Volume per atom, elastic constant C12 and maximum zone-centre phonon frequency without LO shift of crystals of space group R-3

With MACE-MPA-0 in MACE 0.3.16, the volume per atom, elastic constant C12 and maximum zone-centre phonon frequency without LO shift were calculated for 10 crystals of space group R-3. The table collects the results.

<table>
<tr><th>crystal</th><th>volume per atom (Å³)</th><th>C12 (GPa)</th><th>max. phonon at Γ, no LO shift (cm⁻¹)</th></tr>
<tr><td>MgSiO3</td><td>9.045</td><td>141.77</td><td>751.9</td></tr>
<tr><td>SiSn3O8</td><td>10.363</td><td>174.20</td><td>707.7</td></tr>
<tr><td>CuHgC2O6</td><td>11.155</td><td>167.55</td><td>1305.3</td></tr>
<tr><td>La2AlFeO6</td><td>11.851</td><td>122.70</td><td>585.1</td></tr>
<tr><td>MnNiF6</td><td>12.228</td><td>-17.16</td><td>585.0</td></tr>
<tr><td>Na2NbBiO6</td><td>13.092</td><td>74.50</td><td>760.6</td></tr>
<tr><td>La2GaInO6</td><td>13.244</td><td>141.14</td><td>629.3</td></tr>
<tr><td>NiMo6Se8</td><td>20.280</td><td>16.74</td><td>279.4</td></tr>
<tr><td>Co2Te3</td><td>20.948</td><td>57.83</td><td>210.9</td></tr>
<tr><td>CsAuC2N2</td><td>29.156</td><td>11.95</td><td>2164.2</td></tr>
</table>

Of all entries, SiSn3O8 has the highest elastic constant C12 (174.20 GPa) and MnNiF6 the lowest (-17.16 GPa). A larger volume per atom usually comes with a lower elastic constant C12 in this table, with some exceptions. For Co2Te3 and MnNiF6 the tendency is reversed: volume per atom 20.948 Å³ against 12.228 Å³, elastic constant C12 57.83 GPa against -17.16 GPa, so Co2Te3 has the larger volume per atom but the higher elastic constant C12. Of the entries, 6 contain oxygen. Their mean elastic constant C12 is 136.98 GPa, while the remaining crystals average 17.34 GPa.